# Notes on crystals of 5 elements: longitudinal speeds of sound

The table below covers 9 crystals of 5 elements. Its columns give the longitudinal speeds of sound. None of these values was measured. They come from MACE-MPA-0 calculations in MACE. No calculation is behind the mean atomic mass. You can read it off the formula.

| crystal | structure | longitudinal speed of sound (km/s) | mean atomic mass (u) |
|---|---|---|---|
| Ga2In2SbAs2P | Pm | 4.11 | 83.96 |
| AlGaInSbAs2 | C2 | 4.29 | 80.52 |
| NiPdH4S2O10 | P-1 | 4.30 | 21.85 |
| AlGa3InBP6 | P1 | 5.89 | 45.64 |
| Al3GaInAs2P3 | Pm | 5.98 | 50.83 |
| Co2NiPdSi3Ge | Pm | 6.09 | 54.98 |
| ZrHf2Si2GeN8 | C2 | 6.09 | 49.22 |
| CoNiPdRuSi8 | Cm | 6.14 | 45.82 |
| Zr2HfMoC2N2 | Cm | 6.19 | 63.62 |

The highest longitudinal speed of sound belongs to Zr2HfMoC2N2 (6.19 km/s). The lowest longitudinal speed of sound belongs to Ga2In2SbAs2P (4.11 km/s). There is no clear link between the mean atomic mass and the longitudinal speed of sound here. Among the crystals that contain arsenic, 3 in all, the mean longitudinal speed of sound is 4.79 km/s. Among the others it is 5.78 km/s.